**Crystals of space group I-4: elastic constant C11, Debye temperature and mean nearest-neighbour distance**

Below are elastic constant C11, Debye temperature and mean nearest-neighbour distance for 11 crystals of space group I-4. Every value comes from PET-OMat-S calculations done in UPET.

```
crystal     C11 (GPa)  elastic Debye temperature (K)  mean nearest-neighbour distance (Å)
GaCuHg2Te4         55                         169.38                               2.6777
ZrSi5N8           278                         688.54                               1.7669
GaCuHg2S4          80                         234.98                               2.3850
NaLaW2Se8          47                         138.47                               2.4745
ZnAg2GeTe4         54                         172.38                               2.7005
Ga2HgTe4           38                         163.85                               2.7052
GaCuHg2Se4         66                         190.85                               2.5068
Li4VO4             72                         451.34                               1.8564
Si9Ge             154                         570.63                               2.3716
Zn2GeSnAs4         82                         284.15                               2.5080
Si9C              177                         663.82                               2.1427
```

There is a general tendency for a higher Debye temperature to come with a higher elastic constant C11. An exception is ZnAg2GeTe4 against GaCuHg2Te4. Its Debye temperature is higher (172.38 K against 169.38 K), yet its elastic constant C11 is lower (54 GPa against 55 GPa). Those that contain silicon, 3 in number, average an elastic constant C11 of 203 GPa. For the other crystals the mean is 62 GPa. Looking down the elastic constant C11 column, the values run from 38 GPa for Ga2HgTe4 to 278 GPa for ZrSi5N8. As the varied element moves down its group (GaCuHg2S4 80 GPa, GaCuHg2Se4 66 GPa, GaCuHg2Te4 55 GPa), the elastic constant C11 drops at each step.